Table of density and mean nearest-neighbour distance for crystals that contain boron

Listed here are 8 crystals that contain boron with their density and mean nearest-neighbour distance. These are calculated values, obtained with PET-OMat-S in UPET, not measurements.

| crystal | density (g/cm³) | mean nearest-neighbour distance (Å) |
|---|---|---|
| TaB (rock salt) | 13.11 | 2.30 |
| Nb2B (CdI2 type) | 7.33 | 2.27 |
| B2BiAs (P-4m2) | 7.33 | 2.20 |
| Zr6SiSnB (P-62c) | 6.57 | 2.76 |
| B4BiSbAs2 (P-42m) | 6.51 | 2.18 |
| CeB3C3 (R3m) | 5.08 | 1.68 |
| YSc2BN4 (Pmmm) | 4.61 | 2.09 |
| Sc2B2SbP3 (Fmm2) | 3.63 | 2.17 |

The mean nearest-neighbour distance ranges from 1.68 Å for CeB3C3 to 2.76 Å for Zr6SiSnB. Broadly, the mean nearest-neighbour distance follows the density: a higher density mostly goes with a larger mean nearest-neighbour distance. CeB3C3 and Sc2B2SbP3 show an exception. The density is higher for CeB3C3 (5.08 g/cm³, against 3.63 g/cm³ for Sc2B2SbP3), yet the mean nearest-neighbour distance of CeB3C3 is smaller: 1.68 Å against 2.17 Å. The density hardly differs between Zr6SiSnB and B4BiSbAs2, at 6.57 g/cm³ and 6.51 g/cm³. Their mean nearest-neighbour distances, 2.76 Å and 2.18 Å, differ clearly.